Crystals of space group P2 that contain selenium: band gap and mean nearest-neighbour distance

The table lists the band gap and mean nearest-neighbour distance of 17 crystals of space group P2 that contain selenium. All values were calculated with PBEsol in VASP.

```
crystal        band gap (eV)  mean nearest-neighbour distance (Å)
HfSiGeSnSe8             0.00                                2.430
ZnCdW2Se8               0.00                                2.502
PdPtTe2Se2              0.00                                2.577
Hf3SnSe8                0.00                                2.607
Cu4SeSO2                0.00                                2.039
NiPdTe2Se2              0.00                                2.478
ZnHg5SeS5               0.00                                2.466
SiGeSnSe6               0.32                                2.352
Hg2TeSe                 0.37                                2.647
Zn2TeSe                 0.42                                2.521
ZnPb5SeS5               0.65                                2.660
La4Cu2AgAuSe8           0.95                                2.595
ZnCd5SeS5               1.00                                2.455
Zn2SeS                  1.07                                2.379
Si2GeSnSe8              1.18                                2.331
MgZn2CdSe2S2            1.51                                2.409
Mg5ZnSeS5               2.87                                2.411
```

Knowing the mean nearest-neighbour distance of a crystal in this table says little about its band gap.